PBE+U calculations in GPAW 26.7.0 with local orbitals gave the maximum atomic spin moment and band gap listed here for 7 crystals that contain oxygen. Structures come from an earlier relaxation with PBEsol. The mean atomic mass is not a calculated result but follows from the formula.

| crystal | structure | max. spin moment of an atom (μB) | mean atomic mass (u) | band gap (eV) |
|---|---|---|---|---|
| MnFe2BiO6 | R3 | 4.1 | 47.2 | 0.00 |
| Fe2RuBiO6 | R3 | 4.1 | 51.8 | 0.00 |
| NbV3O8 | C222 | 1.4 | 31.1 | 0.00 |
| Li2FeO3 | C2/m | 3.6 | 19.6 | 0.00 |
| ZnCoO2 | Cm | 2.5 | 39.1 | 0.44 |
| MnSnO3 | R-3 | 4.5 | 44.3 | 0.75 |
| Hf2NbVO8 | C222 | 1.8 | 52.4 | 1.96 |

The maximum atomic spin moment ranges from 1.4 μB for NbV3O8 to 4.5 μB for MnSnO3. The mean atomic mass says little about the maximum atomic spin moment in this set of crystals. Compare Fe2RuBiO6 and Hf2NbVO8: nearly equal mean atomic mass (51.8 u, 52.4 u), clearly different maximum atomic spin moment (4.1 μB, 1.8 μB). The 3 crystals that contain iron have a mean maximum atomic spin moment of 3.9 μB, the others one of 2.5 μB.